The table below lists the band gap on the k-point mesh, volume per atom and maximum atomic spin moment of 9 crystals that contain fluorine, which I calculated with PBE+U in VASP. Zero stands for any gap under 0.1 eV. Unlike the calculated columns, the mean atomic mass needs nothing beyond the formula. These calculations do not show whether all of these crystals can be made. Some of them exist only on paper.

```
crystal             mean atomic mass (u)  gap on the k-point mesh (eV)  volume per atom (Å³)  max. spin moment of an atom (μB)
Na6TiV2F18 (P-3m1)                  23.3                           1.9                 14.02                              0.98
KHfCoF7 (Cmcm)                      41.0                           3.3                 14.47                              2.80
Cs2ZrCo3F12 (R-3m)                  42.3                           3.2                 17.78                              2.79
MnNiF4 (P-4m2)                      31.6                           0.1                 11.90                              4.68
Ba4Mg3CoF16 (Cm)                    41.0                           3.4                 15.24                              2.80
NiAu2F5 (Cmcm)                      68.5                           0.0                 14.53                              1.83
RbNiBiF6 (Imma)                     51.9                           4.0                 19.33                              1.83
ZrTlNiF7 (Cmcm)                     48.7                           4.6                 15.13                              1.86
V4Ni3O6F6 (C2)                      31.0                           1.5                 13.28                              1.88
```

I find the largest volume per atom for RbNiBiF6, 19.33 Å³, and the smallest volume per atom for MnNiF4, 11.90 Å³. The data show a positive link between mean atomic mass and volume per atom, although some crystals may not follow it. I find that NiAu2F5 and Cs2ZrCo3F12 break the tendency. NiAu2F5 has the higher mean atomic mass (68.5 u to 42.3 u), while its volume per atom, 14.53 Å³, is smaller than that of Cs2ZrCo3F12, 17.78 Å³.